Table of ionisation energy, electron affinity and band gap for sheets that contain hydrogen

The table below lists the ionisation energy, electron affinity and band gap of 6 sheets that contain hydrogen, calculated with LDA in GPAW. The geometries used here come from an earlier relaxation with r2SCAN+D3(BJ).

| crystal | form | ionisation energy (eV) | electron affinity (eV) | band gap (eV) |
|---|---|---|---|---|
| SiH | 3 layers | 5.1 | 3.06 | 2.058 |
| SnH4N2F2 | 2 layers | 6.1 | 2.75 | 3.376 |
| ZnCdH4O4 | single layer | 4.3 | 2.10 | 2.195 |
| MgH2O2 | 2 layers | 4.6 | 1.18 | 3.402 |
| CaH2O2 | 2 layers | 5.1 | 1.11 | 3.988 |
| AlHO2 | single layer | 5.8 | 0.91 | 4.903 |

The band gap is largest for AlHO2 and smallest for SiH, at 4.903 eV and 2.058 eV respectively. In general, the larger the electron affinity, the smaller the band gap, although the trend is not strict. Compare SnH4N2F2 and ZnCdH4O4: the electron affinity is 2.75 eV for SnH4N2F2 and 2.10 eV for ZnCdH4O4, so SnH4N2F2 has the larger electron affinity. Its band gap, however, is larger: 3.376 eV against 2.195 eV.